## Net spin moments per atom in crystals of three elements

The table lists the calculated net spin moments per atom of 14 crystals of three elements, obtained with PBEsol in CP2K. The calculations use structures relaxed earlier with r2SCAN. Mean atomic masses derive from the formulas, not from the calculations.

| crystal | structure | net moment per atom (μB) | mean atomic mass (u) |
|---|---|---|---|
| NbVSe4 | P2_1/c | 0.30 | 76.62 |
| MgNi2O4 | spinel | 0.29 | 29.38 |
| Al2Ni3Pt3 | Fmmm | 0.17 | 101.91 |
| K3MoCl6 | Fm-3m | 0.00 | 42.59 |
| CoRu4Mo3 | C2 | 0.15 | 93.88 |
| Mn3PtO | P-4m2 | 0.00 | 75.18 |
| Na2MnO3 | C2/m | 0.50 | 24.82 |
| NaMnO2 | C2/m | 1.00 | 27.48 |
| TiAl10W | P312 | 0.06 | 41.79 |
| YCrO3 | Pnma | 0.60 | 37.78 |
| Cr2CoO4 | spinel | 0.86 | 32.42 |
| LaNi2Pd3 | Cmmm | 0.00 | 95.93 |
| V4GaS8 | F-43m | 0.38 | 40.77 |
| Sc2Os2O7 | Fd-3m | 0.31 | 52.94 |

The net spin moment per atom averages 0.51 μB among the 7 crystals that contain oxygen and 0.15 μB among the rest. Crystals with a larger net spin moment per atom generally have a lower mean atomic mass. NbVSe4 departs from this: its net spin moment per atom is larger than that of TiAl10W (0.30 μB against 0.06 μB), yet its mean atomic mass is higher (76.62 u against 41.79 u). The tendency likewise fails for Al2Ni3Pt3 and K3MoCl6, since Al2Ni3Pt3 combines the larger net spin moment per atom, 0.17 μB against 0.00 μB, with a higher mean atomic mass, 101.91 u against 42.59 u.